### The substitution energy and density of states near the Fermi level of antimony-doped crystals

This table gathers the substitution energy and density of states near the Fermi level of 7 antimony-doped crystals, all computed at the PBEsol level with VASP.

```
crystal	crystal structure	defect	substitution energy (eV)	DOS within 0.4 eV of the Fermi level (states/eV per atom)
La3AlC	Pm-3m	Sb-doped, cell of 40 atoms	-2.3	0.73
TaSn3Se8	–	Sb-doped, sheet, cell of 24 atoms	0.0	0.19
Mn2Ge	P6_3/mmc	Sb-doped, cell of 36 atoms	1.0	0.95
YRu2Si2	I4/mmm	Sb-doped, cell of 25 atoms	1.3	0.51
Si7C	R3	Sb-doped, cell of 32 atoms	1.7	0.22
CoSe	NiAs type	Sb-doped, cell of 36 atoms	2.7	0.93
WMoN2	Pmm2	Sb-doped, cell of 32 atoms	3.2	0.48
```

In this table, the substitution energy and the density of states near the Fermi level show no clear relation to each other. The highest density of states near the Fermi level in the table belongs to Sb-doped Mn2Ge (0.95 states/eV per atom), the lowest to Sb-doped TaSn3Se8 (0.19 states/eV per atom).

The defect energies apply to neutral defects, with atoms exchanged with the pure elements.